This table contains 10 films with (10-11) faces. Their mean nearest-neighbour distance and surface energy were not taken from experiment but calculated with EAM in LAMMPS.

<table>
<tr><th>crystal</th><th>crystal structure</th><th>film</th><th>mean nearest-neighbour distance (Å)</th><th>surface energy (J/m²)</th></tr>
<tr><td>Ag(10-11)</td><td>R-3m</td><td>4.9 Å</td><td>2.832</td><td>0.65</td></tr>
<tr><td>Ag2Au(10-11)</td><td>CdI2 type</td><td>7.2 Å</td><td>2.805</td><td>0.92</td></tr>
<tr><td>Ag6Au7(10-11)</td><td>R-3m</td><td>4.6 Å</td><td>2.698</td><td>0.92</td></tr>
<tr><td>AgAu(10-11)</td><td>R-3m</td><td>10.1 Å</td><td>2.790</td><td>1.05</td></tr>
<tr><td>AgAu4(10-11)</td><td>R-3m</td><td>10.1 Å</td><td>2.767</td><td>1.09</td></tr>
<tr><td>AlCu(10-11)</td><td>R-3m</td><td>7.2 Å</td><td>2.448</td><td>1.31</td></tr>
<tr><td>AlCu4(10-11)</td><td>R-3m</td><td>6.8 Å</td><td>2.503</td><td>1.35</td></tr>
<tr><td>Pd4Mo(10-11)</td><td>R-3m</td><td>9.5 Å</td><td>2.666</td><td>1.76</td></tr>
<tr><td>Pd2Pt3(10-11)</td><td>R-3m</td><td>4.8 Å</td><td>2.594</td><td>2.17</td></tr>
<tr><td>Ru(10-11)</td><td>hcp</td><td>4.1 Å</td><td>2.630</td><td>2.99</td></tr>
</table>

A tendency is seen for the mean nearest-neighbour distance to be smaller where the surface energy is higher. An exception to this tendency is Ru(10-11): its surface energy is higher than that of AlCu(10-11) (2.99 J/m² against 1.31 J/m²), yet its mean nearest-neighbour distance is larger (2.630 Å against 2.448 Å). When the table is divided into the 5 crystals that contain silver and the rest, mean values of the surface energy of 0.93 J/m² and 1.92 J/m² are found.